The following table gives the mean nearest-neighbour distance and minimum direct gap of 8 sheets that contain gallium, as calculated in CP2K with PBE.

```
crystal     mean nearest-neighbour distance (Å)  minimum direct gap (eV)
GaSnSbSe4                                  2.80                      0.6
GaTlTeSe                                   2.71                      1.0
NaGaI4                                     2.88                      1.1
NbGaSe2O2                                  2.09                      1.1
GaIn2Sb3S9                                 2.60                      1.3
GaBCO                                      1.77                      1.4
GaIn2Bi3S9                                 2.61                      1.5
AlGaO3                                     1.84                      2.2
```

In most cases, a larger minimum direct gap goes together with a smaller mean nearest-neighbour distance. One exception: GaIn2Bi3S9 has a larger minimum direct gap than NbGaSe2O2 (1.5 eV against 1.1 eV), while the mean nearest-neighbour distance of GaIn2Bi3S9 is larger (2.61 Å against 2.09 Å). At the upper end of the minimum direct gap values is AlGaO3, with 2.2 eV. At the lower end is GaSnSbSe4, with 0.6 eV.